The table gives calculated values for 8 point defects in crystals that contain selenium. It shows the substitution energy and density of states near the Fermi level. We used PBE+D3(BJ) in GPAW for all of them.

```
crystal      crystal structure                      defect  substitution energy (eV)  DOS within 0.4 eV of the Fermi level (states/eV per atom)
HfTiSe4                  P-3m1  Zr-doped, cell of 24 atoms                    -0.744                                                       0.21
Hf2Te2SeS                 P3m1  Nb-doped, cell of 36 atoms                     1.282                                                       0.28
TaSe2                   P6_3mc  Sb-doped, cell of 36 atoms                     1.871                                                       0.66
Pt4Te3Se3S2               P3m1  Sb-doped, cell of 36 atoms                    -0.174                                                       0.31
ZrTiTe2Se2                  Pm  Cl-doped, cell of 24 atoms                    -0.601                                                       0.41
Pt3TeSe5                  P3m1  Bi-doped, cell of 36 atoms                     0.271                                                       0.33
Pt3Te2Se3S                P3m1  Sb-doped, cell of 36 atoms                     0.052                                                       0.33
Hf2TeSe3                  P3m1  Sb-doped, cell of 24 atoms                     2.354                                                       0.26
```

The density of states near the Fermi level is highest for Sb-doped TaSe2, at 0.66 states/eV per atom. It is lowest for Zr-doped HfTiSe4, at 0.21 states/eV per atom. For these crystals, the substitution energy does not follow the density of states near the Fermi level in any clear way. 3 crystals in the table contain hafnium. Their mean density of states near the Fermi level is 0.25 states/eV per atom. The other crystals have a mean density of states near the Fermi level of 0.41 states/eV per atom.

We only look at neutral defects. Their energies refer to exchange of atoms with the pure elements.